## Crystals that contain aluminium and their calculated Debye temperature and longitudinal speed of sound

The table below lists the Debye temperature and longitudinal speed of sound of 15 crystals that contain aluminium, all calculated with MACE-MPA-0 in MACE.

| crystal | elastic Debye temperature (K) | longitudinal speed of sound (km/s) |
|---|---|---|
| ScAlO3 (R3m) | 766 | 9.25 |
| Al2CoRu (Heusler) | 596 | 7.23 |
| Ti6AlSnC2 (Fm-3m) | 528 | 6.98 |
| Al3CoNiCu (Pm) | 496 | 6.54 |
| Al2InFe3Co6 (Immm) | 487 | 6.40 |
| Al6CuRu2 (C2/m) | 449 | 6.23 |
| La2AlGaO6 (C2/m) | 444 | 6.22 |
| Al8Cu3Rh (C2) | 405 | 6.09 |
| AlGaAg2O4 (P-6m2) | 448 | 5.94 |
| Al2CoPt (P2_1) | 416 | 5.47 |
| Al4CoPtIr2 (Cmmm) | 364 | 5.28 |
| AlInP2 (P-6m2) | 307 | 5.25 |
| Al5Ag (P2/m) | 306 | 5.23 |
| Al2Ag2SeS3 (C2) | 242 | 4.39 |
| Al3InSb3N (R3m) | 216 | 4.22 |

There is a general tendency for the Debye temperature to be higher in crystals whose longitudinal speed of sound is higher. The tendency does not hold for every pair. La2AlGaO6 has the higher longitudinal speed of sound (6.22 km/s against 5.94 km/s for AlGaAg2O4), yet its Debye temperature of 444 K is lower than that of AlGaAg2O4, at 448 K. Taken separately, the 3 crystals that contain oxygen average 553 K in Debye temperature, and the rest average 401 K.

It should be kept in mind that calculations like these leave open whether all of the crystals can be made, as some exist only on paper.